### Crystals of space group Fm-3m: band gap and mean nearest-neighbour distance

For 11 crystals of space group Fm-3m, the band gap and mean nearest-neighbour distance were calculated with PBE in Quantum ESPRESSO. The results are listed in the table below.

\begin{tabular}{lrr}
\hline
crystal & band gap (eV) & mean nearest-neighbour distance (Å) \\
\hline
ZrVF6 & 1.146 & 2.04 \\
In6PtGe2O9 & 1.386 & 2.06 \\
ZrTaF6 & 0.000 & 2.07 \\
ZrNbF6 & 0.000 & 2.08 \\
Ba2FeMoO6 & 0.000 & 2.16 \\
LiPt7 & 0.000 & 2.77 \\
Cs2LiYCl6 & 4.950 & 2.87 \\
GaGe3 & 0.000 & 2.92 \\
K2PtI6 & 0.386 & 3.00 \\
Cs2InBiCl6 & 1.357 & 3.03 \\
Ca3In & 0.000 & 3.49 \\
\hline
\end{tabular}

Of the crystals listed, Ca3In has the largest mean nearest-neighbour distance, 3.49 Å, and ZrVF6 has the smallest, 2.04 Å. The table shows no clear relation between band gap and mean nearest-neighbour distance. Replacing one element by the element below it in the same group does not shift the mean nearest-neighbour distance in a fixed direction: ZrVF6 2.04 Å, ZrNbF6 2.08 Å, ZrTaF6 2.07 Å.

Such calculations leave open whether all these crystals can be made. Several of them exist only on paper.